Computed density and mean nearest-neighbour distance: crystals of three elements

The table lists density and mean nearest-neighbour distance for 11 crystals of three elements, calculated with vdW-DF-C09 in SIESTA.

\begin{tabular}{lrrr}
\hline
crystal & structure & density (g/cm³) & mean nearest-neighbour distance (Å) \\
\hline
AlGaO3 & Cm & 4.76 & 1.8394 \\
Zn2HgO3 & R3 & 7.80 & 2.0132 \\
GaIn4N5 & I-4 & 6.65 & 2.0728 \\
Co5CuS8 & F-43m & 5.06 & 2.1852 \\
SrZrO3 & I4/mcm & 5.45 & 2.1916 \\
AlBSb2 & C2/m & 5.17 & 2.2527 \\
MnAlCo2 & Heusler & 7.37 & 2.4449 \\
MoSnS4 & P-6m2 & 4.86 & 2.5183 \\
Zn2In2S5 & P-3m1 & 4.99 & 2.5296 \\
MgZnSe2 & R-3m & 5.26 & 2.6737 \\
Sn3Te2Se & P-3m1 & 6.29 & 3.1002 \\
\hline
\end{tabular}

The mean nearest-neighbour distance spans from 1.8394 Å for AlGaO3 to 3.1002 Å for Sn3Te2Se. In this set, the density does not follow the mean nearest-neighbour distance in any clear way.